For 12 crystals that contain ruthenium, the density and mean nearest-neighbour distance were calculated with PET-OMat-S, using UPET 0.3.1. The values are collected below. Mean atomic masses are given for comparison. They follow from the formula and are not an output of the calculations.

```
crystal,structure,density (g/cm³),mean nearest-neighbour distance (Å),mean atomic mass (u)
IrRu4W,Amm2,15.2,2.6832,130
NiCuIrRu,F-43m,13.2,2.5700,104
CoRu,P2/m,10.8,2.5359,80
Ru4C,Pm-3m,10.8,2.1646,83
Ru4SbP,P4mm,9.9,2.3776,93
Co2NiRu,Cm,9.9,2.5081,69
CrRu2Si,Heusler,9.1,2.5616,71
RuWO4,P-42_1m,8.5,1.9832,58
Ru4Si3Ge,Pm,8.3,2.4573,70
IrRu3O8,P2/m,8.1,1.9575,52
Al4Co4NiRu,P4/mmm,7.0,2.4812,50
Ti2Al3Ru,I-4m2,4.9,2.6892,46
```

No crystal here has a mean nearest-neighbour distance above that of Ti2Al3Ru, which is 2.6892 Å, and none has one below that of IrRu3O8, which is 1.9575 Å. There is no clear connection here between the density and the mean nearest-neighbour distance.